**Films with (111) faces: surface energy and work function**

What follows are calculated surface energy and work function for 13 films with (111) faces. I did the calculations in the unnamed plane-wave code at the r2SCAN level.

| crystal | crystal structure | film | surface energy (J/m²) | work function (eV) |
|---|---|---|---|---|
| MnPt3(111) | Cu3Au type | 9.1 Å | 1.790 | 5.109 |
| Rb2SbCl6(111) | Fm-3m | 17.5 Å | 0.080 | 5.298 |
| Cu3Pt(111) | Cu3Au type | 10.8 Å | 1.627 | 5.060 |
| Al(111) | fcc | 21.0 Å | 0.949 | 4.054 |
| Sn(111) | fcc | 5.6 Å | 0.193 | 4.146 |
| LiAl3(111) | Cu3Au type | 16.3 Å | 0.864 | 3.909 |
| GdPt3(111) | Cu3Au type | 9.4 Å | 1.631 | 4.212 |
| Cu3Au(111) | Cu3Au type | 6.4 Å | 1.346 | 4.975 |
| Ti3Ag(111) | Cu3Au type | 4.7 Å | 1.839 | 4.140 |
| Sc6In2O(111) | Fm-3m | 10.3 Å | 1.303 | 3.897 |
| In(111) | bcc | 9.7 Å | 0.304 | 4.047 |
| LaPd3(111) | Cu3Au type | 9.8 Å | 1.210 | 3.465 |
| ThTl3(111) | Cu3Au type | 5.5 Å | 0.810 | 3.545 |

Ti3Ag(111) comes out on top in surface energy at 1.839 J/m², while Rb2SbCl6(111) sits at the bottom with 0.080 J/m². In this table, work function does not follow surface energy in any consistent direction. If I take only the 3 crystals that contain platinum, the surface energy averages 1.683 J/m². The others average 0.890 J/m².